Calculated bulk modulus, density, maximum zone-centre phonon frequency without LO shift and elastic constant C13 of crystals that contain aluminium

The 12 crystals that contain aluminium below are listed with their bulk modulus, density, maximum zone-centre phonon frequency without LO shift and elastic constant C13, computed by MACE-MPA-0 in MACE 0.3.16.

```
crystal             bulk modulus (GPa)  density (g/cm³)  max. phonon at Γ, no LO shift (cm⁻¹)  C13 (GPa)
AlCo2Ni (P-6m2)                  174.5            7.280                                   334     106.23
TiAl3Ir2 (P-3m1)                 145.2            9.478                                   294      87.48
TiTaAl3Co3 (R-3m)                139.5            7.453                                   395      77.00
Zr4AlCdC2 (P-6m2)                110.3            6.122                                   467      62.60
Al4Ga (I4/mmm)                    77.2            3.527                                   264      62.57
Al3In3As4N2 (P3m1)                72.7            4.851                                   618      53.02
Al4CuRu (I422)                   106.6            4.907                                   357      51.08
Al4Ga3As3P4 (R3m)                 84.9            3.611                                   413      48.46
Al2Ga2Sb3P (P-4m2)                58.2            4.465                                   312      47.83
AlGaIn2Sb4 (P-42m)                45.8            5.141                                   281      37.69
AlGaIn2Se6 (P-6m2)                57.6            5.262                                   311      32.47
Al2GaIn4Sb7 (R3m)                 43.7            5.103                                   282      24.97
```

The bulk modulus is highest for AlCo2Ni and lowest for Al2GaIn4Sb7, at 174.5 GPa and 43.7 GPa respectively. Crystals with a higher elastic constant C13 tend to have a higher bulk modulus. Counter to this, Al4Ga combines a higher elastic constant C13 than Al4CuRu (62.57 GPa against 51.08 GPa) with a lower bulk modulus (77.2 GPa against 106.6 GPa). The tendency also fails for Al3In3As4N2 relative to Al4Ga3As3P4. With a higher elastic constant C13 (53.02 GPa against 48.46 GPa), Al3In3As4N2 has a bulk modulus of 72.7 GPa, which is lower than the 84.9 GPa of Al4Ga3As3P4. The 6 crystals that contain gallium have a mean bulk modulus of 61.2 GPa, the remaining ones 124.8 GPa.